# Calculated mean nearest-neighbour distance and longitudinal speed of sound of crystals of space group Fm-3m

In what follows, 10 crystals of space group Fm-3m are compared by their mean nearest-neighbour distance and longitudinal speed of sound, all calculated with LDA in the unnamed code.

```
crystal,mean nearest-neighbour distance (Å),longitudinal speed of sound (km/s)
LiAg7,2.81,4.150
LiPt7,2.72,4.513
CoPt7,2.73,4.525
LiPd7,2.69,5.000
Zn6SnO8,2.08,6.081
BaLaZr2O6,2.23,6.282
CaSiF6,1.75,6.765
BaLaFe2O6,2.06,6.877
BaSrNb2O6,2.17,7.138
BaLaTi2O6,2.11,7.397
```

Across the table, the mean nearest-neighbour distance is largest for LiAg7 (2.81 Å) and smallest for CaSiF6 (1.75 Å). In general, a higher longitudinal speed of sound goes with a smaller mean nearest-neighbour distance, though not in every case. For BaLaTi2O6, the longitudinal speed of sound of 7.397 km/s exceeds the 6.765 km/s of CaSiF6, yet its mean nearest-neighbour distance is larger, 2.11 Å against 1.75 Å, contrary to the trend.